Table of minimum optical phonon frequency, elastic constant C11 and effective hole mass for crystals that contain carbon

The following table gives minimum optical phonon frequency, elastic constant C11 and effective hole mass for 11 crystals that contain carbon, as calculated by Quantum ESPRESSO 7.5 at the PBEsol level. Mean atomic masses are obtained from the formulas and are independent of the calculations.

```json
[
  {"crystal": "Li2MgC2O6", "structure": "R-3", "mean atomic mass (u)": 14.38, "min. optical phonon at Γ (cm⁻¹)": 118.07, "C11 (GPa)": 178, "hole mass (mₑ)": 3.984},
  {"crystal": "CdCO3", "structure": "R-3c", "mean atomic mass (u)": 34.48, "min. optical phonon at Γ (cm⁻¹)": 86.76, "C11 (GPa)": 187, "hole mass (mₑ)": 1.615},
  {"crystal": "Na2Mg2CS", "structure": "P4mm", "mean atomic mass (u)": 23.11, "min. optical phonon at Γ (cm⁻¹)": 58.38, "C11 (GPa)": 103, "hole mass (mₑ)": 0.937},
  {"crystal": "Si3SnC4", "structure": "P-43m", "mean atomic mass (u)": 31.38, "min. optical phonon at Γ (cm⁻¹)": 216.99, "C11 (GPa)": 332, "hole mass (mₑ)": 0.598},
  {"crystal": "InSiCN", "structure": "P3m1", "mean atomic mass (u)": 42.23, "min. optical phonon at Γ (cm⁻¹)": 156.32, "C11 (GPa)": 313, "hole mass (mₑ)": 0.531},
  {"crystal": "GeSiC2", "structure": "P-4m2", "mean atomic mass (u)": 31.18, "min. optical phonon at Γ (cm⁻¹)": 281.24, "C11 (GPa)": 461, "hole mass (mₑ)": 0.419},
  {"crystal": "B2SeC", "structure": "I-42d", "mean atomic mass (u)": 28.15, "min. optical phonon at Γ (cm⁻¹)": 239.60, "C11 (GPa)": 404, "hole mass (mₑ)": 0.345},
  {"crystal": "B2CS", "structure": "I-42d", "mean atomic mass (u)": 16.42, "min. optical phonon at Γ (cm⁻¹)": 387.54, "C11 (GPa)": 461, "hole mass (mₑ)": 0.334},
  {"crystal": "Li2P2C", "structure": "I4/mmm", "mean atomic mass (u)": 17.57, "min. optical phonon at Γ (cm⁻¹)": 82.11, "C11 (GPa)": 35, "hole mass (mₑ)": 0.288},
  {"crystal": "CaP2C", "structure": "R-3m", "mean atomic mass (u)": 28.51, "min. optical phonon at Γ (cm⁻¹)": 134.35, "C11 (GPa)": 36, "hole mass (mₑ)": 0.208},
  {"crystal": "CaAs2C", "structure": "R-3m", "mean atomic mass (u)": 50.48, "min. optical phonon at Γ (cm⁻¹)": 90.27, "C11 (GPa)": 31, "hole mass (mₑ)": 0.169}
]
```

The data show a general tendency for minimum optical phonon frequency to increase as elastic constant C11 increases. CdCO3 departs from the tendency relative to CaP2C: elastic constant C11 187 GPa against 36 GPa, minimum optical phonon frequency 86.76 cm⁻¹ against 134.35 cm⁻¹. Its minimum optical phonon frequency is thus lower although its elastic constant C11 is higher. Some of these crystals exist only on paper. Calculations of this kind cannot show which of them can be made.